**Table of mean nearest-neighbour distance and density for crystals of two elements**

The following 18 crystals of two elements were calculated with PBEsol. The program was VASP 6.6.1. The table shows their mean nearest-neighbour distance and density. Unlike the other columns, the mean atomic mass requires no calculation. The formula determines it.

| crystal | mean nearest-neighbour distance (Å) | density (g/cm³) | mean atomic mass (u) |
|---|---|---|---|
| SrSi2 (P6/mmm) | 2.67 | 3.600 | 47.93 |
| WO2 (Pa-3) | 2.03 | 11.723 | 71.95 |
| PbSe (zinc blende) | 2.94 | 6.084 | 143.09 |
| Hf2S (P6_3/mmc) | 2.59 | 11.459 | 129.68 |
| SiC (P-3m1) | 1.82 | 3.123 | 20.05 |
| ZrTi2 (P-6m2) | 2.76 | 5.671 | 62.32 |
| Ti3Mn (Cu3Au type) | 2.78 | 5.436 | 49.63 |
| ZrCo (CsCl type) | 2.72 | 8.061 | 75.08 |
| WS2 (P2_1/c) | 2.35 | 8.183 | 82.65 |
| AgPb3 (P6_3/mmc) | 3.28 | 11.391 | 182.37 |
| TlAg (CsCl type) | 3.04 | 11.931 | 156.12 |
| TiMo4 (R-3m) | 2.65 | 9.097 | 86.33 |
| Ta5P6 (P6_3/mcm) | 2.48 | 10.089 | 99.14 |
| MgAg2 (Immm) | 2.82 | 7.705 | 80.02 |
| Nb6Co7 (R-3m) | 2.50 | 9.399 | 74.61 |
| P2O3 (P-3m1) | 1.63 | 2.164 | 21.99 |
| Mo2C (Fd-3m) | 2.11 | 9.307 | 67.97 |
| In3Au (C2/m) | 2.88 | 9.532 | 135.36 |

A trend is visible. Crystals with a higher density mostly show a higher mean atomic mass. WO2 is an exception. Its density is higher than that of PbSe (11.723 g/cm³ against 6.084 g/cm³). Yet its mean atomic mass, 71.95 u, is lower than that of PbSe, 143.09 u. For PbSe, the volume per atom is 39.1 Å³. For WO2, it is 10.2 Å³. This difference outweighs the heavier atoms of PbSe. As a result, PbSe is the less dense crystal.